Surface energy relative to the bulk and H2 and band gap for a set of films that contain germanium

The following table gives the calculated surface energy relative to the bulk and H2 and band gap for each of 11 films that contain germanium. All values were obtained with r2SCAN in the unnamed plane-wave code.

```
crystal          crystal structure              film  surface energy against bulk and H2 (J/m²)  band gap (eV)
GeSn3(11-20)                  P3m1   9.1 Å, H-capped                                       0.41          1.049
Ge2Sn(11-20)                  P3m1   8.5 Å, H-capped                                       0.35          0.996
Ge3Sn(11-20)                  P3m1   8.3 Å, H-capped                                       0.31          1.384
GeSn(11-20)                   P3m1   8.6 Å, H-capped                                       0.30          0.759
SiGe2Sn(100)                Pmn2_1  10.3 Å, H-capped                                       0.28          1.187
SiGe3Sn2(11-20)               P3m1   8.4 Å, H-capped                                       0.27          1.192
SiGe(110)              zinc blende   5.9 Å, H-capped                                       0.23          1.778
Si2Ge3Sn(11-20)               P3m1   4.0 Å, H-capped                                       0.22          2.300
Si2GeSn(11-20)                P3m1   4.1 Å, H-capped                                       0.21          3.081
Si3Ge(11-20)                  P3m1  15.6 Å, H-capped                                       0.19          1.103
Ge2SnC3(010)                  Imm2   5.0 Å, H-capped                                      -0.27          2.896
```

Of the crystals in the table, GeSn3(11-20) has the highest surface energy relative to the bulk and H2, at 0.41 J/m², and Ge2SnC3(010) the lowest, at -0.27 J/m². The surface energy relative to the bulk and H2 and the band gap tend to move in opposite directions: where the surface energy relative to the bulk and H2 is higher, the band gap is mostly smaller.

Consider, as a counterexample, Ge3Sn(11-20) and Si3Ge(11-20). The surface energy relative to the bulk and H2 is 0.31 J/m² for Ge3Sn(11-20) and 0.19 J/m² for Si3Ge(11-20), whereas the band gap is 1.384 eV and 1.103 eV, so the band gap of Ge3Sn(11-20) is larger despite its higher surface energy relative to the bulk and H2. The tendency also fails for GeSn3(11-20) compared with GeSn(11-20). The surface energy relative to the bulk and H2 of GeSn3(11-20) is higher, 0.41 J/m² as opposed to 0.30 J/m², yet GeSn3(11-20) has the larger band gap, 1.049 eV as against 0.759 eV.